# The distance to the site's neighbours, maximum atomic spin moment and maximum gap near the Fermi level of point defects in crystals that contain oxygen

In this section we turn to 13 point defects in crystals that contain oxygen, whose distance to the site's neighbours, maximum atomic spin moment and maximum gap near the Fermi level were calculated with PBEsol using VASP 6.6.1 and are set out in the table below.

| crystal | crystal structure | defect | mean distance to neighbours (Å) | max. spin moment of an atom (μB) | max. gap near the Fermi level (eV) |
|---|---|---|---|---|---|
| Ta2O5 | Pbam | N-doped, cell of 28 atoms | 1.99 | 0.50 | 1.5 |
| Cs2O | R-3m | 8.33% N | 2.91 | 0.59 | 0.3 |
| MgZnO2 | C2/m | P-doped, cell of 32 atoms | 2.35 | 0.20 | 1.5 |
| HfTiO4 | Pmc2_1 | 12.5% N | 1.87 | 0.52 | 1.4 |
| NbSi2BiO8 | I-4m2 | F-doped, cell of 36 atoms | 1.67 | 0.32 | 1.1 |
| GeO2 | P4_12_12 | 25% Ga | 1.83 | 0.19 | 3.3 |
| Ni3TeO6 | R3 | Nb-doped, cell of 40 atoms | 2.01 | 1.45 | 0.2 |
| SiO2 | P1 | 12.5% Bi | 2.11 | 0.26 | 4.2 |
| BaSb2O6 | P-31m | Hf-doped, cell of 27 atoms | 2.07 | 0.12 | 2.8 |
| Mg2TiSiO6 | R3 | In-doped, cell of 40 atoms | 2.13 | 0.10 | 3.2 |
| Zr2SiGeO8 | P-4m2 | Al-doped, cell of 24 atoms | 1.74 | 0.15 | 4.6 |
| LuH3O3 | P6_3 | Zr-doped, cell of 28 atoms | 2.46 | 0.04 | 2.6 |
| ZrTi2Pb3O9 | Pm | Sb-doped, cell of 30 atoms | 2.12 | 0.26 | 2.2 |

Among these crystals the maximum gap near the Fermi level is largest for Al-doped Zr2SiGeO8, at 4.6 eV, and smallest for Nb-doped Ni3TeO6, at 0.2 eV. The maximum atomic spin moment and the maximum gap near the Fermi level tend to run in opposite directions: where the maximum atomic spin moment is larger, the maximum gap near the Fermi level is mostly smaller. A departure from this tendency is seen for SiO2 with 12.5% Bi and Zr-doped LuH3O3. Of the two, SiO2 with 12.5% Bi has the larger maximum atomic spin moment, 0.26 μB compared with 0.04 μB, whereas its maximum gap near the Fermi level, 4.2 eV, is larger than the 2.6 eV of Zr-doped LuH3O3.